We calculated the work function, surface energy and mean nearest-neighbour distance of 11 films that contain nitrogen with PBE, using SIESTA, and collect the values below.

<table>
<tr><th>crystal</th><th>crystal structure</th><th>film</th><th>work function (eV)</th><th>surface energy (J/m²)</th><th>mean nearest-neighbour distance (Å)</th></tr>
<tr><td>AlN(110)</td><td>rock salt</td><td>4.3 Å</td><td>4.3</td><td>3.589</td><td>2.0042</td></tr>
<tr><td>TaN(11-20)</td><td>WC type</td><td>4.4 Å</td><td>3.8</td><td>3.287</td><td>2.1229</td></tr>
<tr><td>TaVN2(100)</td><td>Imm2</td><td>4.3 Å</td><td>3.6</td><td>3.263</td><td>2.0348</td></tr>
<tr><td>WMoN(110)</td><td>I4_1md</td><td>7.5 Å</td><td>3.9</td><td>2.799</td><td>2.0332</td></tr>
<tr><td>Zr3N2(0001)</td><td>R-3c</td><td>7.8 Å</td><td>4.0</td><td>2.449</td><td>2.1591</td></tr>
<tr><td>ZrN(10-10)</td><td>NiAs type</td><td>5.5 Å</td><td>2.7</td><td>2.107</td><td>2.2102</td></tr>
<tr><td>MoN(11-20)</td><td>WC type</td><td>8.5 Å</td><td>4.1</td><td>2.001</td><td>2.1295</td></tr>
<tr><td>WN(10-10)</td><td>wurtzite</td><td>10.0 Å</td><td>4.7</td><td>1.153</td><td>2.0013</td></tr>
<tr><td>ScInN2(110)</td><td>P4/mmm</td><td>11.5 Å</td><td>3.8</td><td>0.930</td><td>2.2593</td></tr>
<tr><td>Sr2N(11-20)</td><td>R-3m</td><td>5.8 Å</td><td>0.9</td><td>0.858</td><td>2.4036</td></tr>
<tr><td>InN(001)</td><td>rock salt</td><td>7.0 Å</td><td>4.2</td><td>0.796</td><td>2.3419</td></tr>
</table>

At the top of the mean nearest-neighbour distance range stands Sr2N(11-20) with 2.4036 Å. At the bottom stands WN(10-10) with 2.0013 Å. As the mean nearest-neighbour distance grows, the surface energy tends to fall, though not in every case. Compare TaN(11-20) and WN(10-10): the mean nearest-neighbour distance is 2.1229 Å for TaN(11-20) and 2.0013 Å for WN(10-10), while the surface energy is 3.287 J/m² and 1.153 J/m². Against the tendency, the surface energy of TaN(11-20) is higher. For TaN(11-20) the mean nearest-neighbour distance is 2.1229 Å and the surface energy 3.287 J/m². For MoN(11-20) the values are 2.1295 Å and 2.001 J/m², close in the first and clearly different in the second.